The table lists the mean nearest-neighbour distance and formation energy of 8 crystals of space group R3m that contain phosphorus, calculated with PBEsol in VASP.

\begin{tabular}{lrr}
\hline
crystal & mean nearest-neighbour distance (Å) & formation energy (eV/atom) \\
\hline
In7SbAs5P & 2.6304 & -0.1591 \\
In7As6P & 2.6167 & -0.1898 \\
Al6InSb5P2 & 2.5592 & -0.1519 \\
GaIn4As2P3 & 2.5221 & -0.1987 \\
GaIn3P4 & 2.4702 & -0.2267 \\
Mg2PCl & 2.4601 & -0.8278 \\
Al5In2P7 & 2.3851 & -0.4471 \\
AlSbPN & 2.0926 & -0.2803 \\
\hline
\end{tabular}

Crystals with a higher formation energy mostly had a larger mean nearest-neighbour distance as well. AlSbPN was an exception when compared with Mg2PCl. Its formation energy was higher, -0.2803 eV/atom against -0.8278 eV/atom, and yet its mean nearest-neighbour distance was smaller, 2.0926 Å against 2.4601 Å. Al6InSb5P2 had the highest formation energy in the table (-0.1519 eV/atom), and Mg2PCl had the lowest formation energy (-0.8278 eV/atom). Some of these crystals exist only on paper, and calculations of this kind did not establish whether all of them can be made.